# Point defects in crystals that contain carbon compared by change in volume per atom, distance to the site's neighbours and density of states near the Fermi level

Using PBEsol in the unnamed plane-wave code, we computed the change in volume per atom, distance to the site's neighbours and density of states near the Fermi level of 9 point defects in crystals that contain carbon. The table summarizes what came out.

| crystal | crystal structure | defect | change in volume (%) | mean distance to neighbours (Å) | DOS within 0.4 eV of the Fermi level (states/eV per atom) |
|---|---|---|---|---|---|
| WMoSi4C6 | P3m1 | B-doped, cell of 48 atoms | -1.33 | 1.74 | 0.32 |
| Zr3NbC2N2 | R-3m | Mo-doped, cell of 32 atoms | -0.57 | 2.23 | 0.31 |
| Ti2CN | R-3m | 25% O | -0.50 | 2.18 | 0.34 |
| TaC | rock salt | Ti-doped, cell of 54 atoms | -0.31 | 2.20 | 0.31 |
| Zr8C3N5 | Cm | 20% O | 0.15 | 2.36 | 0.28 |
| Nb2GaC | P6_3/mmc | Hf-doped, cell of 32 atoms | 0.59 | 2.22 | 0.39 |
| Fe3C | Pnma | 25% B | 0.82 | 2.02 | 0.97 |
| Si3GeC2 | Cmc2_1 | Bi-doped, cell of 24 atoms | 2.03 | 2.69 | 0.15 |
| Nb2WSi3C6 | P3m1 | Sn-doped, cell of 48 atoms | 4.00 | 2.37 | 0.31 |

The table shows an inverse tendency between distance to the site's neighbours and density of states near the Fermi level. A larger distance to the site's neighbours mostly comes with a lower density of states near the Fermi level. Hf-doped Nb2GaC and B-doped WMoSi4C6 go against this tendency. The distance to the site's neighbours of Hf-doped Nb2GaC (2.22 Å) is larger than that of B-doped WMoSi4C6 (1.74 Å), yet its density of states near the Fermi level (0.39 states/eV per atom) is higher than the density of states near the Fermi level of B-doped WMoSi4C6 (0.32 states/eV per atom). The density of states near the Fermi level spans a range from 0.15 states/eV per atom for Bi-doped Si3GeC2 up to 0.97 states/eV per atom for Fe3C with 25% B.